## Crystals of space group I4/m: net spin moment per atom and density of states near the Fermi level

Calculations with LDA in FLEUR MaX-R8.1 supply the net spin moment per atom and density of states near the Fermi level of the 6 crystals of space group I4/m shown below. The crystal structures had previously been relaxed with PBEsol, and these calculations were made on the relaxed structures. The values of mean atomic mass are taken from the formula of each crystal and were not calculated.

```
crystal    mean atomic mass (u)  net moment per atom (μB)  DOS within 0.2 eV of the Fermi level (states/eV per atom)
Li4VH4                     9.19                      0.33                                                       0.11
Sr2RuSnO6                 49.10                      0.20                                                       0.51
Sr2HfRuO6                 55.08                      0.19                                                       0.35
Li4TiH4                    8.85                      0.23                                                       0.42
TiRuPb2O6                 65.93                      0.00                                                       0.56
HfRuPb2O6                 79.00                      0.19                                                       0.40
```

The values of net spin moment per atom lie between 0.00 μB, found for TiRuPb2O6, and 0.33 μB, found for Li4VH4. Crystals with a higher mean atomic mass tend, on the whole, to have a smaller net spin moment per atom. The tendency does not hold for Li4VH4 and Li4TiH4. With a mean atomic mass of 9.19 u, Li4VH4 lies above Li4TiH4 at 8.85 u, yet the net spin moment per atom of Li4VH4 is larger, with 0.33 μB against 0.23 μB.